Computed density of states near the Fermi level and defect formation energy of point defects in crystals that contain nitrogen

The density of states near the Fermi level and defect formation energy shown here for 12 point defects in crystals that contain nitrogen come from r2SCAN calculations run in VASP.

```json
[
  {"crystal": "Ta4Nb4CN3", "crystal structure": "P3m1", "defect": "C-on-N antisite (site 3 of 3), cell of 48 atoms", "DOS within 0.4 eV of the Fermi level (states/eV per atom)": 0.397, "defect formation energy (eV)": 0.6},
  {"crystal": "Hf8N5", "crystal structure": "P-4m2", "defect": "Hf vacancy (site 4 of 4), cell of 25 atoms", "DOS within 0.4 eV of the Fermi level (states/eV per atom)": 0.448, "defect formation energy (eV)": 1.0},
  {"crystal": "TiNbN2", "crystal structure": "I4_1/amd", "defect": "Nb-on-Ti antisite, cell of 32 atoms", "DOS within 0.4 eV of the Fermi level (states/eV per atom)": 0.455, "defect formation energy (eV)": 1.7},
  {"crystal": "Ti2AlN", "crystal structure": "P6_3/mmc", "defect": "Al-on-Ti antisite, cell of 32 atoms", "DOS within 0.4 eV of the Fermi level (states/eV per atom)": 0.418, "defect formation energy (eV)": 2.0},
  {"crystal": "Zr2HfTi2N5", "crystal structure": "Cm", "defect": "Ti vacancy (site 1 of 2), cell of 29 atoms", "DOS within 0.4 eV of the Fermi level (states/eV per atom)": 0.255, "defect formation energy (eV)": 2.2},
  {"crystal": "TaNb3N4", "crystal structure": "P-6m2", "defect": "Nb vacancy (site 2 of 2), cell of 31 atoms", "DOS within 0.4 eV of the Fermi level (states/eV per atom)": 0.266, "defect formation energy (eV)": 2.5},
  {"crystal": "TaNbN2", "crystal structure": "P-3m1", "defect": "Nb vacancy, cell of 35 atoms", "DOS within 0.4 eV of the Fermi level (states/eV per atom)": 0.320, "defect formation energy (eV)": 2.7},
  {"crystal": "Zr2TaNb5N5", "crystal structure": "Pmm2", "defect": "Zr vacancy (5-fold site), cell of 25 atoms", "DOS within 0.4 eV of the Fermi level (states/eV per atom)": 0.519, "defect formation energy (eV)": 3.1},
  {"crystal": "ZrHf3N4", "crystal structure": "Pm-3m", "defect": "N vacancy (next to 4 Hf and 2 Zr), cell of 31 atoms", "DOS within 0.4 eV of the Fermi level (states/eV per atom)": 0.307, "defect formation energy (eV)": 3.5},
  {"crystal": "ZrHfN2", "crystal structure": "P-6m2", "defect": "Hf vacancy, cell of 35 atoms", "DOS within 0.4 eV of the Fermi level (states/eV per atom)": 0.252, "defect formation energy (eV)": 3.9},
  {"crystal": "HfTi7N4", "crystal structure": "Amm2", "defect": "Ti vacancy (site 3 of 4), cell of 23 atoms", "DOS within 0.4 eV of the Fermi level (states/eV per atom)": 0.547, "defect formation energy (eV)": 3.9},
  {"crystal": "TiTaNb2N4", "crystal structure": "P3m1", "defect": "N vacancy (next to 3 Nb and 3 Ta), cell of 31 atoms", "DOS within 0.4 eV of the Fermi level (states/eV per atom)": 0.336, "defect formation energy (eV)": 4.6}
]
```

Defect formation energy ranges from 0.6 eV for the C-on-N antisite in Ta4Nb4CN3 to 4.6 eV for the N vacancy in TiTaNb2N4. Across the table, knowing the defect formation energy of a crystal says little about its density of states near the Fermi level.